Crystals that contain tin: volume per atom and density

Calculated values, r2SCAN+rVV10 in the unnamed code: volume per atom and density for 13 crystals that contain tin, one row per crystal.

<table>
<tr><th>crystal</th><th>structure</th><th>volume per atom (Å³)</th><th>density (g/cm³)</th></tr>
<tr><td>Si2SnC3</td><td>P3m1</td><td>12.596</td><td>4.6</td></tr>
<tr><td>Sn2SeS</td><td>Pmn2_1</td><td>25.993</td><td>5.6</td></tr>
<tr><td>ZnGeSn2O4</td><td>Pm</td><td>16.129</td><td>5.7</td></tr>
<tr><td>SrSnO2</td><td>P4mm</td><td>16.968</td><td>5.8</td></tr>
<tr><td>GeSnTeSe</td><td>Pm</td><td>28.054</td><td>5.9</td></tr>
<tr><td>MnSnO3</td><td>R-3</td><td>11.916</td><td>6.2</td></tr>
<tr><td>Sn2PbSeS2</td><td>Cmcm</td><td>25.728</td><td>6.3</td></tr>
<tr><td>SiGe3Sn4O16</td><td>Immm</td><td>10.394</td><td>6.5</td></tr>
<tr><td>Sn2Sb2O5</td><td>P-3m1</td><td>15.723</td><td>6.6</td></tr>
<tr><td>Ba2ZrSnO6</td><td>Fm-3m</td><td>14.331</td><td>6.7</td></tr>
<tr><td>Sr2HfSnO6</td><td>Fm-3m</td><td>13.550</td><td>7.0</td></tr>
<tr><td>ZnIn2SnO6</td><td>R3</td><td>11.938</td><td>7.1</td></tr>
<tr><td>AgSn2</td><td>R-3m</td><td>24.940</td><td>7.7</td></tr>
</table>

In these crystals the density and the volume per atom look unrelated. The density follows from two numbers, the mean atomic mass in u and the volume per atom in Å³. Dividing the first by the second and multiplying by 1.6605 gives g/cm³.